**Table of crystals of space group P3m1 that contain oxygen with effective electron mass and band gap**

We calculate effective electron mass and band gap for 7 crystals of space group P3m1 that contain oxygen with LDA, running FLEUR, and list the results below. The structures come from an earlier relaxation with PBEsol, a different method from the one used here. Unlike the other columns, the mean atomic mass is read off the formula rather than computed.

\begin{tabular}{lrrr}
\hline
crystal & mean atomic mass (u) & electron mass (mₑ) & band gap (eV) \\
\hline
LuScO3 & 53.58 & 1.0 & 3.479 \\
LuYO3 & 62.37 & 0.8 & 4.130 \\
MgZnO2 & 30.42 & 0.2 & 1.740 \\
YAlO3 & 32.78 & 0.4 & 2.852 \\
ScInO3 & 41.55 & 0.3 & 2.135 \\
LaScO3 & 46.37 & 1.0 & 3.471 \\
YScO3 & 36.37 & 1.0 & 3.579 \\
\hline
\end{tabular}

We see a general tendency for a larger band gap to go with a larger effective electron mass. Compare LuYO3 with LuScO3: the band gap of LuYO3 is larger (4.130 eV against 3.479 eV), and still its effective electron mass is smaller, at 0.8 mₑ against 1.0 mₑ. LuYO3 has the largest band gap in the table, at 4.130 eV, and MgZnO2 the smallest, at 1.740 eV. For the 3 entries that contain yttrium, the mean band gap comes to 3.520 eV. The other entries give 2.706 eV.